For 10 crystals of four elements, the net spin moments per atom were calculated with LAK using VASP, and the results are collected in the following table. Relaxed structures were taken from a prior step with PBE. Unlike the other columns, the mean atomic mass is not calculated but follows directly from the formula.

| crystal | net moment per atom (μB) | mean atomic mass (u) |
|---|---|---|
| La2AlNiO6 (P4/mmm) | 0.100 | 45.95 |
| KCrCuN2 (P-4m2) | 0.400 | 36.53 |
| MnFeS2O8 (C2/m) | 0.750 | 25.24 |
| AlFeBi2O6 (R3) | 0.500 | 59.68 |
| TaIr2RuO8 (Cmm2) | 0.082 | 66.20 |
| Li2MgMn3O8 (R-3m) | 0.643 | 23.64 |
| Ba2MgIrO6 (Fm-3m) | 0.299 | 58.72 |
| Sc2VS4Cl2 (I4/mmm) | 0.111 | 37.78 |
| MnAl9CdMo (P-6m2) | 0.216 | 42.18 |
| AlCoBi2O6 (P4/mmm) | 0.000 | 59.99 |

Among these crystals, the largest net spin moment per atom belongs to MnFeS2O8 (0.750 μB) and the smallest net spin moment per atom to AlCoBi2O6 (0.000 μB). Where the net spin moment per atom is larger, the mean atomic mass is mostly lower.

Compared with Sc2VS4Cl2, AlFeBi2O6 has the larger net spin moment per atom (0.500 μB against 0.111 μB). Even so, its mean atomic mass is higher: 59.68 u against 37.78 u. Averaged over the 3 crystals that contain manganese, the net spin moment per atom is 0.536 μB. For the remaining crystals the mean is 0.213 μB.